## Transverse speed of sound, mean nearest-neighbour distance, Grüneisen parameter and linear thermal expansion coefficient at 300 K of crystals of three elements

Calculated transverse speed of sound, mean nearest-neighbour distance, Grüneisen parameter and linear thermal expansion coefficient at 300 K of 9 crystals of three elements (PBEsol, VASP).

```
crystal	transverse speed of sound (km/s)	mean nearest-neighbour distance (Å)	Grüneisen parameter at 300 K	linear thermal expansion at 300 K (×10⁻⁶/K)
Na5Li3Te4 (P-43m)	1.8	3.0053	1.34	28
Y3MgTl2 (P-3m1)	2.0	3.1523	1.60	14
Y2AsP (P4/mmm)	3.4	2.8388	1.46	9
Be2AlRh3 (P-3m1)	3.7	2.4195	1.81	9
Co3NiSi8 (Pm-3m)	3.9	2.3008	1.66	8
TiCrC2 (R-3m)	6.1	2.0574	2.14	8
TiAlN2 (P4/mmm)	6.4	2.0644	1.84	7
TaNbB2 (P4/mmm)	4.1	2.2838	1.40	5
ScInN2 (P-4m2)	2.9	2.1104	0.64	3
```

Where the mean nearest-neighbour distance is larger, the transverse speed of sound is mostly lower. Compared with ScInN2, Be2AlRh3 has the larger mean nearest-neighbour distance (2.4195 Å against 2.1104 Å), yet its transverse speed of sound of 3.7 km/s is higher than the 2.9 km/s of ScInN2. The mean nearest-neighbour distance ranges from 2.0574 Å for TiCrC2 to 3.1523 Å for Y3MgTl2.